The table below holds the maximum atomic spin moment and lattice parameter a for 8 crystals of the CsCl type. All values are computed with RPBE in GPAW 26.7.0.

```
crystal  max. spin moment of an atom (μB)  a (Å)
MnAl                                 2.62   3.03
MnZn                                 3.41   3.07
MnAu                                 3.89   3.24
FeNi                                 2.86   2.89
MnHg                                 3.81   3.36
FeCo                                 2.85   2.88
AlFe                                 0.77   2.90
FePt                                 3.05   3.09
```

As a rule, the maximum atomic spin moment is larger where the lattice parameter a is larger, though not in every case. Against this tendency, the maximum atomic spin moment of MnAl (2.62 μB) is smaller than that of FeNi (2.86 μB), although MnAl has a larger lattice parameter a (3.03 Å against 2.89 Å).